The table below lists the density, longitudinal speed of sound and formation energy of 8 crystals of space group C2/m, as calculated with MACE-MPA-0+D3(BJ) in MACE. Unlike the other quantities, the mean atomic mass is not calculated but derived from the chemical formula.

| crystal | mean atomic mass (u) | density (g/cm³) | longitudinal speed of sound (km/s) | formation energy (eV/atom) |
|---|---|---|---|---|
| Ce3HfO8 | 60.57 | 7.927 | 6.007 | −3.67 |
| Ce3ZrO8 | 53.30 | 6.913 | 6.451 | −3.64 |
| Ce3TiO8 | 49.68 | 6.684 | 6.413 | −3.43 |
| YTaO4 | 55.64 | 5.978 | 5.775 | −3.38 |
| Sr2TaBiO6 | 66.12 | 7.333 | 5.095 | −2.78 |
| Ca2TaBiO6 | 56.61 | 6.675 | 5.564 | −2.77 |
| Cd2P2O7 | 36.25 | 4.732 | 5.775 | −2.11 |
| CaMg2Hg3O6 | 65.54 | 7.423 | 4.092 | −1.78 |

As a rule, though with some exceptions, the crystals with a higher longitudinal speed of sound are those with a lower formation energy. Cd2P2O7 departs from this tendency. Its longitudinal speed of sound is higher than that of Sr2TaBiO6 (5.775 km/s against 5.095 km/s), yet its formation energy is higher (−2.11 eV/atom against −2.78 eV/atom). Separating out the 3 crystals that contain cerium gives a mean longitudinal speed of sound of 6.290 km/s for this group and 5.260 km/s for the others. The longitudinal speed of sound ranges from 4.092 km/s for CaMg2Hg3O6 to 6.451 km/s for Ce3ZrO8. In the series Ce3TiO8 6.413 km/s, Ce3ZrO8 6.451 km/s, Ce3HfO8 6.007 km/s, a single element is replaced by the next one down its group, but the longitudinal speed of sound neither rises nor falls consistently.